**Density and mean nearest-neighbour distance computed for a set of crystals of three elements**

Computed values of the density and mean nearest-neighbour distance are given for 9 crystals of three elements. We used SevenNet-l3i5 within SevenNet 0.13.0.

| crystal | structure | density (g/cm³) | mean nearest-neighbour distance (Å) |
|---|---|---|---|
| ScBO3 | R-3c | 3.4 | 1.5393 |
| UOsB4 | Cmmm | 12.8 | 1.9799 |
| TiSO | Cmmm | 3.7 | 2.1211 |
| Ti3CN2 | P-3m1 | 5.2 | 2.1282 |
| HgBi2O6 | P4_2/mnm | 8.8 | 2.1890 |
| EuMn2P2 | P-3m1 | 6.3 | 2.3759 |
| Ga3As2P | P3m1 | 4.8 | 2.4276 |
| Si3GeSn2 | I-4m2 | 4.2 | 2.5354 |
| KAg3Se2 | C2/m | 5.8 | 2.7846 |

KAg3Se2 has the largest mean nearest-neighbour distance in the table, at 2.7846 Å. ScBO3 has the smallest, at 1.5393 Å. No systematic dependence of the density on the mean nearest-neighbour distance appears in these data.